The values in the table are not measured but calculated: maximum atomic spin moment and volume per atom for 10 crystals of four elements, obtained with PBE+U in VASP.

\begin{tabular}{lrr}
\hline
crystal & max. spin moment of an atom (μB) & volume per atom (Å³) \\
\hline
CsRb2V3O6 (P1) & 1.8 & 19.2 \\
RbVGe3O8 (Cm) & 1.9 & 11.6 \\
CrTlAu2F6 (Fm-3m) & 2.9 & 17.1 \\
NbMnBi3O9 (P2\_1) & 3.1 & 13.5 \\
Rb2VGe3O9 (P6\_3/m) & 1.0 & 15.3 \\
CrFe2MoO8 (C2/m) & 3.8 & 13.7 \\
Ba2CaV3O9 (C2/m) & 1.1 & 13.6 \\
Na2Fe3PdO6 (R-3m) & 3.7 & 14.9 \\
NaVAs2O7 (C2) & 1.9 & 12.9 \\
Li2VCrO4 (C2/c) & 3.0 & 9.4 \\
\hline
\end{tabular}

Knowing the volume per atom of a crystal here tells us little about its maximum atomic spin moment. The calculations say nothing about whether each of these crystals can be made. Some of them exist only on paper so far.